We computed density and volume per atom with RPBE+D4 in VASP for 7 crystals that contain tungsten, and the table gives the results. The mean atomic mass column is not a result of the calculations but follows from the formula.

| crystal | structure | density (g/cm³) | volume per atom (Å³) | mean atomic mass (u) |
|---|---|---|---|---|
| AuW | zinc blende | 13.30 | 23.8 | 190.4 |
| WGe | rock salt | 12.79 | 16.6 | 128.2 |
| WC | Cmmm | 14.40 | 11.3 | 97.9 |
| WC | rock salt | 15.88 | 10.2 | 97.9 |
| WC | WC type | 15.80 | 10.3 | 97.9 |
| WSi2 | I4/mmm | 10.13 | 13.1 | 80.0 |
| WO3 | P4/nmm | 6.79 | 14.2 | 58.0 |

The volume per atom runs from 10.2 Å³ for WC (rock salt) up to 23.8 Å³ for AuW. The density and the volume per atom tend to move in opposite directions: where the density is higher, the volume per atom is mostly smaller. Look at AuW and WSi2 to see that the rule is not strict: AuW has a higher density (13.30 g/cm³ against 10.13 g/cm³), but a larger volume per atom (23.8 Å³ against 13.1 Å³). Density depends on both mass and volume. For AuW the larger volume per atom is outweighed by heavier atoms, 190.4 u on average compared with 80.0 u for WSi2, so AuW ends up denser. Averaged over the 3 crystals that contain carbon, the volume per atom is 10.6 Å³, compared with 16.9 Å³ for the rest.